The table below lists the distance to the site's neighbours and change in volume per atom of 12 point defects in crystals that contain phosphorus. All values were calculated with PBEsol in VASP.

```
crystal     crystal structure                                            defect  mean distance to neighbours (Å)  change in volume (%)
In2AsP                  P-4m2                         C-doped, cell of 24 atoms                             2.22                 -3.64
AlInP2                     Cm                                          16.7% Zn                             2.38                 -2.19
GaAlP2                     Cm                                          12.5% Ni                             2.21                 -1.55
In5BP2N4                 P3m1                        Ge-doped, cell of 36 atoms                             1.93                 -1.17
NbP2                     C2/m                         V-doped, cell of 36 atoms                             2.50                 -1.12
Al2InAsP2                P3m1                         S-doped, cell of 24 atoms                             2.46                 -0.39
TaNb5As3P3                 Cm                                          11.1% Si                             2.59                 -0.24
Ba2Cu2SbP               P-6m2                        Te-doped, cell of 24 atoms                             2.54                 -0.12
AlP               zinc blende                        In-doped, cell of 32 atoms                             2.52                  1.29
GaInAsP                  P3m1                        Pb-doped, cell of 36 atoms                             2.68                  1.52
TaNbP2                     Pc                                            25% Si                             2.55                  1.63
K4HgP2                   R-3m  25% Ba, +0.8% biaxial strain in the (0001) plane                             3.63                  3.47
```

When the crystals were compared, those with a larger distance to the site's neighbours mostly also had a larger change in volume per atom. This did not hold for C-doped In2AsP and Ge-doped In5BP2N4. The distance to the site's neighbours of C-doped In2AsP was larger, 2.22 Å against 1.93 Å, yet its change in volume per atom was smaller, -3.64 % against -1.17 %. The largest distance to the site's neighbours in the table was found for K4HgP2 with 25% Ba, at 3.63 Å, while the smallest distance to the site's neighbours was that of Ge-doped In5BP2N4, at 1.93 Å.